## Computed volume per atom and Debye temperature of crystals of 5 elements

This table covers 10 crystals of 5 elements. The volume per atom and Debye temperature shown for each were calculated with MACE-MPA-0, with MACE 0.3.16 as the code.

| crystal | structure | volume per atom (Å³) | elastic Debye temperature (K) |
|---|---|---|---|
| HfSi2Ge2Sn3O16 | Pmm2 | 10.654 | 631 |
| HfTiSiSnO8 | Pmmm | 11.124 | 602 |
| Zr2HfMoC2N2 | Cm | 12.229 | 484 |
| ZrHfTiGeO8 | P2 | 12.906 | 411 |
| Ni2PtRuSi2Ge2 | Pm | 14.207 | 364 |
| Si4Ge3Sn2Pb2C5 | Pm | 17.734 | 280 |
| Al2Ga2Sb2PN | P2 | 21.552 | 243 |
| Al2Ga2InAs2P3 | Cm | 22.891 | 360 |
| Al2GaSb3As4P2 | Cm | 24.584 | 240 |
| Cs2Y2Hg2SeS5 | Amm2 | 30.675 | 182 |

Looking at the volume per atom, Cs2Y2Hg2SeS5 comes out on top with 30.675 Å³, and HfSi2Ge2Sn3O16 comes last with 10.654 Å³. There is a tendency for a higher Debye temperature to come with a smaller volume per atom, with some exceptions. For Al2Ga2InAs2P3 against Si4Ge3Sn2Pb2C5 it works the other way: the higher Debye temperature belongs to Al2Ga2InAs2P3 (360 K against 280 K), but the volume per atom of Al2Ga2InAs2P3 is larger (22.891 Å³ against 17.734 Å³). If we take only the 4 crystals that contain hafnium, the mean volume per atom is 11.728 Å³. For the rest it is 21.941 Å³.